For this table we calculated the minimum direct gap and density of 13 crystals of space group R-3m, using PBEsol as implemented in VASP 6.6.1.

| crystal | minimum direct gap (eV) | density (g/cm³) |
|---|---|---|
| Mg2ScAl3O8 | 4.471 | 3.55 |
| Li2NbCo3O8 | 0.765 | 5.16 |
| Pb3P2O8 | 3.441 | 7.77 |
| Cu2S | 0.777 | 4.51 |
| Ra2SrP2O8 | 5.422 | 6.35 |
| BaSrTe2 | 2.014 | 5.12 |
| Li2Co3BiO8 | 0.752 | 6.03 |
| B6As | 2.658 | 3.61 |
| Ba10As5Br4Cl | 1.015 | 4.69 |
| NaSbSe2 | 0.882 | 4.97 |
| Cs4TiGeCl12 | 2.264 | 3.38 |
| NaYbTe2 | 2.251 | 6.28 |
| AlAgS2 | 2.189 | 4.29 |

Among the crystals in the table, Pb3P2O8 has the highest density at 7.77 g/cm³, and Cs4TiGeCl12 has the lowest at 3.38 g/cm³. In this table, minimum direct gap and density do not appear to be related in any clear way. For Cs4TiGeCl12 and NaYbTe2 the minimum direct gap is almost the same (2.264 eV versus 2.251 eV), yet the density of Cs4TiGeCl12 is 3.38 g/cm³ and that of NaYbTe2 is 6.28 g/cm³.